Table 1 lists the electron affinity and band gap of 6 films with (100) faces that contain oxygen. I calculated all values with PBEsol in VASP 6.6.1. I took the crystal structures from earlier relaxations performed with LDA.

| crystal | crystal structure | film | electron affinity (eV) | band gap (eV) |
|---|---|---|---|---|
| HfO2(100) | – | 9 Å, Hf at the surface | 1.76 | 3.270 |
| Zr2Hf3O10(100) | – | 9 Å, Zr at the surface | 1.96 | 3.027 |
| Hf3Ti2O10(100) | – | 9 Å, Ti at the surface | 4.28 | 1.534 |
| ZrSi3O8(100) | Cmmm | 8.9 Å | 4.77 | 1.979 |
| Hf3Sn2O10(100) | – | 9 Å, Sn at the surface | 4.89 | 0.491 |
| SiGeO4(100) | Pmn2_1 | 6.9 Å | 5.57 | 1.263 |

Crystals with a larger electron affinity tend to have a smaller band gap, although the trend is not strict. This does not hold for ZrSi3O8(100) and Hf3Ti2O10(100). Although ZrSi3O8(100) has the larger electron affinity (4.77 eV against 4.28 eV), its band gap (1.979 eV) is larger than that of Hf3Ti2O10(100) (1.534 eV). In this set, the electron affinity is largest for SiGeO4(100) and smallest for HfO2(100), at 5.57 eV and 1.76 eV respectively.